The following table presents calculated values of the bulk moduli for 9 crystals that contain oxygen. The calculations were performed in the unnamed code with LDA. The column for the mean atomic mass is derived from the formula of each crystal rather than from the calculations.

\begin{tabular}{lrrr}
\hline
crystal & structure & mean atomic mass (u) & bulk modulus (GPa) \\
\hline
PbTiO3 & cubic perovskite & 60.6 & 206 \\
K2SO4 & Pnma & 24.9 & 42 \\
SrHfO3 & P4mm & 62.8 & 170 \\
ZrSiO & P4/nmm & 45.1 & 197 \\
HgCr2O4 & spinel & 52.7 & 196 \\
TcAgO4 & I4\_1/a & 44.8 & 71 \\
LiNbO3 & R-3c & 29.6 & 166 \\
BaTiO3 & Amm2 & 46.6 & 148 \\
MgCO3 & R-3c & 16.9 & 121 \\
\hline
\end{tabular}

Of the crystals in the table, PbTiO3 has the highest bulk modulus (206 GPa) and K2SO4 the lowest (42 GPa). The mean atomic mass and the bulk modulus tend to increase together: crystals with a higher mean atomic mass mostly show a higher bulk modulus. Compared with ZrSiO, SrHfO3 has the higher mean atomic mass (62.8 u against 45.1 u) and nevertheless the lower bulk modulus (170 GPa against 197 GPa), contrary to the tendency. A similar mean atomic mass, 45.1 u for ZrSiO and 44.8 u for TcAgO4, does not imply a similar bulk modulus: the values are 197 GPa and 71 GPa.